The table lists the distance to the site's neighbours and change in volume per atom of 13 tin-doped crystals, all calculated with MACE-MPA-0 in MACE.

```
crystal      crystal structure                      defect  mean distance to neighbours (Å)  change in volume (%)
Li3TlTe3                 Pm-3m  Sn-doped, cell of 28 atoms                             2.96                  -0.9
In5Sb4P                    R3m  Sn-doped, cell of 30 atoms                             2.81                   0.0
In2PN                    P-4m2  Sn-doped, cell of 32 atoms                             2.34                   0.1
Ge                    P4_32_12  Sn-doped, cell of 48 atoms                             2.68                   0.6
GaInN2                    P3m1  Sn-doped, cell of 36 atoms                             2.13                   1.4
LaGaO3                    R-3c  Sn-doped, cell of 40 atoms                             2.07                   1.6
PdAs2                     Pa-3  Sn-doped, cell of 24 atoms                             2.65                   1.8
VAlO3                      R3c  Sn-doped, cell of 40 atoms                             2.09                   1.9
Cu3PSe4                  I-42m  Sn-doped, cell of 40 atoms                             2.59                   1.9
Al6As5P                     Cm  Sn-doped, cell of 24 atoms                             2.65                   2.1
Al5NiCu2Ag2                 Cm  Sn-doped, cell of 30 atoms                             2.75                   2.3
Al3Cu2                   P-3m1  Sn-doped, cell of 30 atoms                             2.65                   2.4
MgAl2InSi2              Pmn2_1  Sn-doped, cell of 24 atoms                             2.99                   3.5
```

In this table, change in volume per atom and distance to the site's neighbours show no clear relation.